Volume per atom and net spin moment per atom of crystals that contain tungsten

Here you will find 9 crystals that contain tungsten, each with its volume per atom and net spin moment per atom as calculated in VASP 6.6.1 at the PBEsol level. Calculations of this type leave open whether every one of these crystals can be made, and some have only ever existed on paper.

```
crystal            volume per atom (Å³)  net moment per atom (μB)
CoPtW6 (P4/mmm)                    14.9                     0.000
CoCuW6 (Pm-3)                      14.6                     0.147
SrNiWPbO6 (F-43m)                  12.2                     0.200
TaCo4W (F-43m)                     11.9                     0.118
MnCo2WP2 (Pmn2_1)                  11.4                     0.521
MnFe4W (P6_3mc)                    11.3                     0.982
FeCo2WP2 (Pmn2_1)                  11.2                     0.368
NbCrWN3 (R32)                       9.7                     0.239
CrWN2 (P-62m)                       9.2                     0.351
```

The largest volume per atom belongs to CoPtW6, and the smallest to CrWN2. The volume per atom mostly falls as the net spin moment per atom rises. MnCo2WP2 and NbCrWN3 go against this: MnCo2WP2 has a net spin moment per atom of 0.521 μB and NbCrWN3 one of 0.239 μB, but the volume per atom is 11.4 Å³ for MnCo2WP2 and 9.7 Å³ for NbCrWN3, so that of MnCo2WP2 is larger. Averaged over the 5 crystals that contain cobalt, the volume per atom is 12.8 Å³. For the rest it is 10.6 Å³.